Computed bulk modulus, maximum atomic spin moment and Debye temperature for crystals of four elements

Let me start with what is in the table: 6 crystals of four elements and their bulk modulus, maximum atomic spin moment and Debye temperature, each value from an unnamed-code calculation with PBEsol.

```
crystal            bulk modulus (GPa)  max. spin moment of an atom (μB)  elastic Debye temperature (K)
MnGaInTe4 (I-4)                 29.52                               4.2                          173.8
Mn2FeP6C6 (P-31m)               98.74                               1.9                          417.5
Ba2TlRuO6 (Fm-3m)              132.99                               1.6                          376.8
GdY3Sc4O12 (Pm)                175.99                               6.8                          573.7
FeCoNi4Pt3 (Cm)                241.06                               2.9                          392.9
HfNbV2N4 (P4/mmm)              277.99                               0.4                          648.7
```

There's a trend here: go to a higher Debye temperature and the bulk modulus tends to be higher too. One exception is Mn2FeP6C6 against Ba2TlRuO6: Mn2FeP6C6 has the higher Debye temperature (417.5 K against 376.8 K), yet its bulk modulus is lower, 98.74 GPa against 132.99 GPa. If we look down the Debye temperature column, HfNbV2N4 has the highest Debye temperature, 648.7 K, while MnGaInTe4 has the lowest Debye temperature, 173.8 K.